# Mean nearest-neighbour distance and in-plane Young's modulus across sheets that contain boron

The table below lists the mean nearest-neighbour distance and in-plane Young's modulus of 11 sheets that contain boron, calculated with PET-OMat-S in UPET.

```
crystal  mean nearest-neighbour distance (Å)  in-plane Young's modulus (N/m)
BAs                                     1.96                           112.7
BP                                      1.85                           128.4
BN                                      1.45                           270.9
AlBP2                                   1.97                            79.5
AlBSb2                                  2.28                            48.1
Al3BN4                                  1.62                           130.8
AlB3N4                                  1.50                           179.8
AlBN2                                   1.54                           145.1
AlBAs2                                  2.07                            66.0
GeBTe                                   2.16                            99.8
BSb                                     2.15                            78.3
```

The in-plane Young's modulus ranges from 48.1 N/m for AlBSb2 to 270.9 N/m for BN. On the whole, the larger the mean nearest-neighbour distance, the lower the in-plane Young's modulus. GeBTe goes against the trend when set beside AlBAs2. Its mean nearest-neighbour distance is larger, 2.16 Å against 2.07 Å, while its in-plane Young's modulus is higher, 99.8 N/m against 66.0 N/m. Mean in-plane Young's modulus: 181.7 N/m for the 4 crystals that contain nitrogen, 87.5 N/m for all others.